**Table of mean nearest-neighbour distance and density of states near the Fermi level for crystals that contain osmium**

Listed here are 10 crystals that contain osmium with their mean nearest-neighbour distance and density of states near the Fermi level. The values were calculated with PBE, using CP2K 2026.2. The mean atomic mass requires no calculation beyond the formula itself.

<table>
<tr><th>crystal</th><th>structure</th><th>mean nearest-neighbour distance (Å)</th><th>DOS within 0.2 eV of the Fermi level (states/eV per atom)</th><th>mean atomic mass (u)</th></tr>
<tr><td>LiOsO3</td><td>R3c</td><td>1.94</td><td>0.6</td><td>49.0</td></tr>
<tr><td>Ba2ZnOsO6</td><td>Fm-3m</td><td>2.16</td><td>0.5</td><td>62.6</td></tr>
<tr><td>CaOsS3</td><td>I4/mcm</td><td>2.51</td><td>0.7</td><td>65.3</td></tr>
<tr><td>OsB2</td><td>Pmmn</td><td>1.94</td><td>0.2</td><td>70.6</td></tr>
<tr><td>OsB2</td><td>P6_3/mmc</td><td>1.98</td><td>0.3</td><td>70.6</td></tr>
<tr><td>Ni2OsSi</td><td>Heusler</td><td>2.50</td><td>1.1</td><td>83.9</td></tr>
<tr><td>Al3Os2</td><td>I4/mmm</td><td>2.58</td><td>0.4</td><td>92.3</td></tr>
<tr><td>AlOs2Mo</td><td>Heusler</td><td>2.66</td><td>0.6</td><td>125.8</td></tr>
<tr><td>LuOs3B2</td><td>P6/mmm</td><td>2.33</td><td>0.5</td><td>127.9</td></tr>
<tr><td>AlOs2W</td><td>Heusler</td><td>2.66</td><td>0.7</td><td>147.8</td></tr>
</table>

A higher mean atomic mass generally goes with a larger mean nearest-neighbour distance in this table, with some exceptions. Compared with Ba2ZnOsO6, OsB2 (Pmmn) has the higher mean atomic mass (70.6 u against 62.6 u) and yet the smaller mean nearest-neighbour distance (1.94 Å against 2.16 Å). LuOs3B2 and CaOsS3 also depart from the tendency: LuOs3B2 has the higher mean atomic mass (127.9 u against 65.3 u), yet its mean nearest-neighbour distance of 2.33 Å is smaller than the 2.51 Å of CaOsS3.